# Table of maximum zone-centre phonon frequency without LO shift, band gap and bulk modulus for crystals of space group C2/m

This table holds calculated values of the maximum zone-centre phonon frequency without LO shift, band gap and bulk modulus for 10 crystals of space group C2/m. All calculations used PBEsol and were run in the unnamed plane-wave code.

| crystal | max. phonon at Γ, no LO shift (cm⁻¹) | band gap (eV) | bulk modulus (GPa) |
|---|---|---|---|
| Sr2Sb2S3O2 | 622 | 0.967 | 49.22 |
| CdSn5Se6 | 143 | 0.000 | 55.94 |
| IrGe | 295 | 0.000 | 203.73 |
| Mg3Zn2O5 | 557 | 2.728 | 168.24 |
| K2BiSbTe4 | 146 | 0.821 | 28.10 |
| NbRu4Mo | 237 | 0.000 | 281.72 |
| Sn6Te5Se | 126 | 0.000 | 47.97 |
| YGaO3 | 667 | 2.873 | 150.55 |
| Mg2TiGeO6 | 709 | 2.286 | 174.01 |
| Zn6Te5Se | 154 | 0.000 | 65.13 |

At the top of the range in maximum zone-centre phonon frequency without LO shift sits Mg2TiGeO6 with 709 cm⁻¹, and at the bottom Sn6Te5Se with 126 cm⁻¹. The band gap and the maximum zone-centre phonon frequency without LO shift broadly follow each other in this table: where one is larger, the other is mostly higher. Against the tendency, the maximum zone-centre phonon frequency without LO shift of K2BiSbTe4 is lower than that of IrGe (146 cm⁻¹ against 295 cm⁻¹), even though K2BiSbTe4 has the larger band gap (0.821 eV against 0.000 eV). The mean maximum zone-centre phonon frequency without LO shift is 639 cm⁻¹ among the 4 crystals that contain oxygen and 184 cm⁻¹ among all others.